Results for crystals that contain nitrogen: transverse speed of sound, elastic constant C11 and formation energy

The transverse speed of sound, elastic constant C11 and formation energy reported here for 14 crystals that contain nitrogen are calculated values. They were obtained with UPET, using PET-OMat-S.

| crystal | transverse speed of sound (km/s) | C11 (GPa) | formation energy (eV/atom) |
|---|---|---|---|
| ScGaB2N4 (P-42m) | 3.337 | 296.5 | -0.63 |
| ZrW2N3 (P-3m1) | 2.517 | 405.3 | -0.50 |
| AlGaIn6N8 (P3m1) | 3.173 | 221.9 | -0.20 |
| ScInN2 (I-42d) | 2.992 | 162.4 | -0.81 |
| Cu3Ag3N2 (P-4m2) | 1.876 | 185.6 | 0.50 |
| Mg3BN3 (P4/mmm) | 4.433 | 243.6 | -0.87 |
| ScAl2GaN4 (P4mm) | 5.644 | 449.7 | -1.06 |
| Zr3W2N5 (P-6m2) | 4.051 | 505.3 | -1.04 |
| Zr6TiN7 (R-3m) | 4.371 | 403.9 | -1.79 |
| Ta2WMoN4 (P-6m2) | 3.632 | 601.1 | -0.73 |
| Hf2Ti2N3 (R3m) | 3.083 | 362.8 | -1.48 |
| Si3Pb3N8 (P-6) | 2.732 | 163.6 | 0.09 |
| Cu4SeC4S3N4 (R3m) | 2.422 | 54.9 | 0.12 |
| VCrMo4N6 (P3m1) | 5.027 | 493.8 | -0.60 |

Of the crystals listed, Cu3Ag3N2 has the highest formation energy (0.50 eV/atom) and Zr6TiN7 the lowest formation energy (-1.79 eV/atom). In general, a higher formation energy is accompanied by a lower transverse speed of sound. An exception to this trend is VCrMo4N6: its formation energy is higher than that of Hf2Ti2N3 (-0.60 eV/atom vs -1.48 eV/atom), yet its transverse speed of sound is higher (5.027 km/s vs 3.083 km/s). Among the crystals in the table, 3 contain zirconium. Their mean formation energy is -1.11 eV/atom, while that of the others is -0.52 eV/atom.